# The band gap, electron affinity and ionisation energy of films with (010) faces

The entries of the following table give the band gap, electron affinity and ionisation energy of 10 films with (010) faces, as computed with r2SCAN+D3(BJ) in VASP. Before these calculations, the structures were relaxed with a different method, r2SCAN.

```
crystal          crystal structure              film  band gap (eV)  electron affinity (eV)  ionisation energy (eV)
GaIn2SbAs2(010)               Imm2             6.4 Å            0.5                    4.21                    4.69
AlIn2Sb2As(010)               Imm2            19.8 Å            0.7                    4.10                    4.78
SiGe3(010)                    Imm2  13.1 Å, H-capped            0.7                    3.64                    4.38
Na3BiO4(010)                  P2/c            13.4 Å            1.5                    3.53                    4.98
Al5SbAs3P(010)                  Cm             8.1 Å            1.5                    4.11                    5.59
BiSeI(010)                    Pnma             6.3 Å            1.6                    4.12                    5.76
AlIn2P3(010)                    Cc             7.0 Å            1.9                    3.71                    5.59
NaHO(010)                   P2_1/m             8.4 Å            3.3                    1.18                    4.45
KClO3(010)                  P2_1/m            16.8 Å            5.7                    1.26                    7.00
CaCl2(010)                    Pnnm             6.5 Å            6.0                    2.07                    8.08
```

In these crystals, a larger band gap generally goes along with a higher ionisation energy. A counterexample is provided by NaHO(010), whose band gap of 3.3 eV is larger than the 1.5 eV of Al5SbAs3P(010), while its ionisation energy of 4.45 eV is lower than that of Al5SbAs3P(010), which is 5.59 eV. Among all entries, the highest ionisation energy is found for CaCl2(010) and the lowest ionisation energy for SiGe3(010), with values of 8.08 eV and 4.38 eV respectively.